**Calculated band gaps of crystals that contain indium**

The table lists band gaps for 14 crystals that contain indium, calculated with PBE+D3(BJ) in ABINIT 10.8.3. The atomic mass column is taken from the chemical formula alone.

\begin{tabular}{lrrr}
\hline
crystal & structure & band gap (eV) & mean atomic mass (u) \\
\hline
LiInI2Br2 & P2/m & 1.4 & 89 \\
Ga3InS4 & P3m1 & 1.3 & 57 \\
InAuP2O6 & C2 & 1.2 & 47 \\
LiInPCl & R3m & 1.0 & 47 \\
InAlN2 & P3m1 & 1.0 & 42 \\
In2NCl & R3m & 0.6 & 70 \\
In2BrN & R3m & 0.6 & 81 \\
GaInSe2 & P-6m2 & 0.4 & 86 \\
GaInTeSe & P-6m2 & 0.3 & 98 \\
In4TeSeS2 & P3m1 & 0.2 & 91 \\
In2SbP & P-4m2 & 0.0 & 96 \\
In2IN & R3m & 0.0 & 93 \\
In2Te3 & R-3m & 0.0 & 122 \\
InAs & zinc blende & 0.0 & 95 \\
\hline
\end{tabular}

A smaller band gap is mostly found in crystals whose mean atomic mass is higher. Compare LiInI2Br2 and LiInPCl: the mean atomic mass is higher for LiInI2Br2 (89 u, against 47 u), but the band gap is larger (1.4 eV, against 1.0 eV). GaInTeSe and In2IN likewise go against the tendency. The mean atomic mass of GaInTeSe is higher (98 u against 93 u), and still its band gap is larger (0.3 eV against 0.0 eV). The 3 crystals that contain tellurium have a mean band gap of 0.2 eV, the others one of 0.7 eV.